A table of minimum direct gap, volume per atom and density for crystals with the half-Heusler structure

Using LAK as implemented in VASP 6.6.1, we computed the minimum direct gap, volume per atom and density of 8 crystals with the half-Heusler structure, and the table shows them side by side.

```
crystal	minimum direct gap (eV)	volume per atom (Å³)	density (g/cm³)
NaZnAs	0.7	21.0	4.31
LiInSi	1.4	20.9	3.98
HfAlAu	1.2	20.7	10.75
TiCoSb	1.9	17.3	7.31
LiAlSi	2.1	17.3	1.99
TaRuP	1.9	16.9	10.26
TiNiSi	1.7	14.6	5.10
LiMgN	3.4	10.1	2.47
```

- Of all the crystals listed, LiMgN has the largest minimum direct gap (3.4 eV) and NaZnAs the smallest minimum direct gap (0.7 eV).
- Where the volume per atom is larger, the minimum direct gap is usually smaller.
- One pair that goes against it is LiAlSi and TiNiSi. Although LiAlSi has the larger volume per atom, 17.3 Å³ compared with 14.6 Å³, its minimum direct gap of 2.1 eV is larger than the 1.7 eV of TiNiSi.
- Those that contain lithium, 3 in all, reach a mean minimum direct gap of 2.3 eV, while the remaining crystals average 1.5 eV.